**Computed density and band gap of crystals of space group Cm**

The density and band gap of 12 crystals of space group Cm, calculated at the PBE level with the unnamed code, are listed in the table.

\begin{tabular}{lrr}
\hline
crystal & density (g/cm³) & band gap (eV) \\
\hline
Hf5Nb & 12.479 & 0.0 \\
Ta3Se2S2 & 9.716 & 0.0 \\
ZnNiAgPd & 9.658 & 0.0 \\
Al4Pt2Ir & 9.279 & 0.0 \\
CdPb3TeSe3 & 7.309 & 0.0 \\
Al2Ga3In3N8 & 5.738 & 0.8 \\
AlGa2In3Sb6 & 5.179 & 0.0 \\
Ga4As2PN & 5.028 & 0.0 \\
ZnBe3Te2SeS & 4.604 & 1.6 \\
GaIn5P6 & 4.512 & 0.5 \\
Mg3Zn2HgSe2S4 & 4.012 & 1.3 \\
NaZr2HO5 & 4.010 & 2.9 \\
\hline
\end{tabular}

A broad inverse correlation between band gap and density is observed, with a larger band gap mostly going together with a lower density. One counterexample is found in Al2Ga3In3N8, whose band gap is larger than that of Ga4As2PN (0.8 eV against 0.0 eV) while its density is higher (5.738 g/cm³ against 5.028 g/cm³). Among the crystals listed, Hf5Nb exhibits the highest density, at 12.479 g/cm³, while NaZr2HO5 exhibits the lowest, at 4.010 g/cm³. Averaged over the 4 crystals that contain gallium, the density amounts to 5.114 g/cm³. The average over the rest of the table is 7.633 g/cm³. The volumes calculated with PBE are expected to be somewhat larger than in experiment, which makes the densities slightly too low.